For 12 crystals of two elements I calculated the densities of states near the Fermi level with BLYP, running the calculations in SIESTA 5.4.2. The results are in the table that follows. The crystal structures used here had already been relaxed with r2SCAN. The column for mean atomic mass needs no calculation. It follows from the formula of each crystal.

| crystal | structure | mean atomic mass (u) | DOS within 0.2 eV of the Fermi level (states/eV per atom) |
|---|---|---|---|
| NiSi | P2_13 | 43 | 0.33 |
| LuAl3 | P6_3/mmc | 64 | 0.36 |
| Ti2N | rutile | 37 | 0.50 |
| Ta2Ni3 | P4/nmm | 108 | 0.51 |
| Ni3Se4 | C2/m | 70 | 0.58 |
| Nb3Ni4 | I4/mmm | 73 | 0.74 |
| V3Cu2 | I4/mmm | 56 | 0.75 |
| Nb3Pd4 | I4/mmm | 101 | 0.93 |
| Zr2Fe | I4/mcm | 79 | 0.98 |
| Zr2Ni | I4/mcm | 80 | 1.05 |
| CuIr | P-1 | 128 | 1.23 |
| Ti3Ir | Pm-3n | 84 | 1.45 |

The highest density of states near the Fermi level in the table belongs to Ti3Ir, at 1.45 states/eV per atom, and the lowest to NiSi, at 0.33 states/eV per atom. A higher mean atomic mass usually goes with a higher density of states near the Fermi level here. Ta2Ni3 and Zr2Fe go against this: with 108 u against 79 u, Ta2Ni3 has the higher mean atomic mass, while its density of states near the Fermi level (0.51 states/eV per atom) is lower than that of Zr2Fe (0.98 states/eV per atom). The tendency is likewise broken by Ni3Se4 and V3Cu2: the mean atomic mass is higher for Ni3Se4 (70 u) than for V3Cu2 (56 u), but the density of states near the Fermi level is lower for Ni3Se4 (0.58 states/eV per atom) than for V3Cu2 (0.75 states/eV per atom).